Table of mean nearest-neighbour distance, minimum direct gap and ionisation energy for films with (11-20) faces

For 13 films with (11-20) faces I have put together the mean nearest-neighbour distance, minimum direct gap and ionisation energy below. None of these numbers are measured. They come from PBE calculations run in the unnamed plane-wave code.

```
crystal,crystal structure,film,mean nearest-neighbour distance (Å),minimum direct gap (eV),ionisation energy (eV)
AlInSbAs(11-20),P3m1,8.6 Å,2.56,1.1,5.043
In2CS(11-20),R3m,9.6 Å,2.27,0.3,4.718
MgZnCdO3(11-20),P3m1,6.3 Å,1.98,1.0,5.157
CsKY2F8(11-20),–,"8 Å, Cs at the surface",2.29,6.4,7.359
SrPbCl4(11-20),R-3m,7.5 Å,2.96,3.5,6.268
AlN(11-20),P6_3/mmc,6.6 Å,1.88,2.0,4.892
PtTeSe(11-20),P3m1,3.9 Å,2.52,1.0,4.688
GaInAsN(11-20),R3m,3.8 Å,2.06,1.8,5.369
MgO(11-20),wurtzite,9.9 Å,1.95,3.1,5.669
Mg2Hg2SeS3(11-20),R3m,4.2 Å,2.41,2.4,6.038
BP(11-20),R-3m,9.7 Å,1.83,0.7,5.323
CaSb2O6(11-20),P-31m,5.3 Å,1.97,2.1,6.881
Al4Ga6Sb5As5(11-20),–,"9 Å, As at the surface",2.55,0.8,4.830
```

The mean nearest-neighbour distance does not follow the minimum direct gap in any obvious way in this set. Of the crystals in the table, SrPbCl4(11-20) has the largest mean nearest-neighbour distance (2.96 Å) and BP(11-20) the smallest mean nearest-neighbour distance (1.83 Å).